Each row of the table belongs to one of 11 crystals that contain silicon and shows its density, minimum direct gap, mean nearest-neighbour distance and formation energy, as VASP calculates them with HSE06.

```
crystal	structure	density (g/cm³)	minimum direct gap (eV)	mean nearest-neighbour distance (Å)	formation energy (eV/atom)
TiSiO4	F-43m	1.9	6.19	1.6459	-3.09
SiGeO4	I-4	2.9	6.85	1.6361	-2.35
Ca2SiSnP4	I-4	3.0	2.57	2.4266	-0.63
SiO2	I4_1/amd	3.9	9.26	1.7546	-2.74
BaSiF6	R-3m	4.4	10.04	1.8357	-3.71
ZnSiSbAs	I2_12_12_1	4.9	1.06	2.4658	-0.13
CuAgHgSiS4	I-4	5.2	1.57	2.2687	-0.46
Sr2SiO4	I4/mmm	5.3	6.26	2.0267	-2.92
Au2SiPbS4	I222	6.2	2.34	2.2889	-0.42
BaSiO3	cubic perovskite	6.6	3.31	2.0434	-2.61
Si2Bi2O7	Fd-3m	8.2	4.61	1.9296	-1.86
```

The smallest mean nearest-neighbour distance belongs to SiGeO4 (1.6361 Å), the largest mean nearest-neighbour distance to ZnSiSbAs (2.4658 Å). When we move to crystals whose minimum direct gap is larger, the mean nearest-neighbour distance mostly becomes smaller. The tendency does not hold for Ca2SiSnP4 and CuAgHgSiS4. Although Ca2SiSnP4 has a larger minimum direct gap (2.57 eV against 1.57 eV), its mean nearest-neighbour distance is larger than that of CuAgHgSiS4 (2.4266 Å against 2.2687 Å). Compare TiSiO4 and Sr2SiO4: the minimum direct gap is 6.19 eV and 6.26 eV, nearly equal, while the mean nearest-neighbour distance is 1.6459 Å and 2.0267 Å.